**Crystals that contain gallium compared by density and volume per atom**

Below are density and volume per atom of 9 crystals that contain gallium. None of the values is measured. They were computed in tblite with GFN1-xTB. Mean atomic mass is derived from the formula. It is not an output of the calculations.

<table>
<tr><th>crystal</th><th>mean atomic mass (u)</th><th>density (g/cm³)</th><th>volume per atom (Å³)</th></tr>
<tr><td>ScGa3N4 (Pm)</td><td>39</td><td>5.39</td><td>11.946</td></tr>
<tr><td>Ga4As3N (Cmmm)</td><td>65</td><td>6.23</td><td>17.248</td></tr>
<tr><td>Al4GaP5 (Imm2)</td><td>33</td><td>2.55</td><td>21.630</td></tr>
<tr><td>AlGaAsP (C2)</td><td>51</td><td>3.79</td><td>22.214</td></tr>
<tr><td>Al3Ga2InAs6 (Cm)</td><td>65</td><td>4.74</td><td>22.889</td></tr>
<tr><td>Al2Ga3InAs6 (Cm)</td><td>69</td><td>4.92</td><td>23.277</td></tr>
<tr><td>Ga4SbAsP2 (Pmm2)</td><td>67</td><td>4.59</td><td>24.297</td></tr>
<tr><td>Ga3InSbP3 (Cm)</td><td>67</td><td>4.59</td><td>24.342</td></tr>
<tr><td>GaInAsP (Cm)</td><td>73</td><td>4.95</td><td>24.371</td></tr>
</table>

Sorting by mean atomic mass roughly sorts by volume per atom too. The crystals with a higher mean atomic mass mostly show a larger volume per atom. Ga4As3N and AlGaAsP form an exception. Ga4As3N has a higher mean atomic mass (65 u against 51 u). Its volume per atom is smaller all the same (17.248 Å³ against 22.214 Å³).

Of the crystals listed, 5 contain phosphorus. On average, their volume per atom is 23.371 Å³. For the others it is 18.840 Å³. For volume per atom, GaInAsP leads with 24.371 Å³. ScGa3N4 comes last with 11.946 Å³.